Germanium-doped crystals: calculated change in volume per atom, density of states near the Fermi level, distance to the site's neighbours and substitution energy

The following table gives calculated values for the change in volume per atom, density of states near the Fermi level, distance to the site's neighbours and substitution energy of 8 germanium-doped crystals. The calculations were carried out in VASP with PBEsol.

| crystal | crystal structure | defect | change in volume (%) | DOS within 0.4 eV of the Fermi level (states/eV per atom) | mean distance to neighbours (Å) | substitution energy (eV) |
|---|---|---|---|---|---|---|
| Al2In4PN5 | Cm | Ge-doped, cell of 24 atoms | 1.272 | 0.10 | 1.9683 | 2.645 |
| HfSi2 | Cmcm | Ge-doped, cell of 30 atoms | 0.461 | 0.25 | 2.7021 | 0.188 |
| CrAlB3 | Cm | Ge-doped, cell of 30 atoms | 4.160 | 0.27 | 2.0462 | 1.586 |
| SrHfSb2 | R-3m | Ge-doped, cell of 28 atoms | -1.023 | 0.27 | 2.9518 | 0.672 |
| Al5Cu | P-3m1 | Ge-doped, cell of 24 atoms | 0.264 | 0.39 | 2.7781 | 0.341 |
| Sr2Sc2As2C | P-6m2 | Ge-doped, cell of 28 atoms | 4.873 | 0.44 | 2.7030 | -1.704 |
| CsBi2 | cubic Laves | Ge-doped, cell of 24 atoms | -1.790 | 0.47 | 3.2511 | 0.708 |
| Ca2LiTl | Heusler | Ge-doped, cell of 32 atoms | -1.753 | 0.51 | 3.2103 | -0.414 |

When we compare distance to the site's neighbours and change in volume per atom, we find that they tend to move in opposite directions: a larger distance to the site's neighbours mostly goes with a smaller change in volume per atom. Not every crystal fits this picture. For Ge-doped Sr2Sc2As2C the distance to the site's neighbours is 2.7030 Å, which is larger than the 1.9683 Å of Ge-doped Al2In4PN5, but for Ge-doped Al2In4PN5 the change in volume per atom is 1.272 %, and that of Ge-doped Sr2Sc2As2C, 4.873 %, is larger. The crystals Ge-doped HfSi2 and Ge-doped Sr2Sc2As2C agree closely in distance to the site's neighbours (2.7021 Å against 2.7030 Å) but differ markedly in change in volume per atom (0.461 % against 4.873 %). The defect energies below are for neutral defects, with atoms exchanged with the pure elements.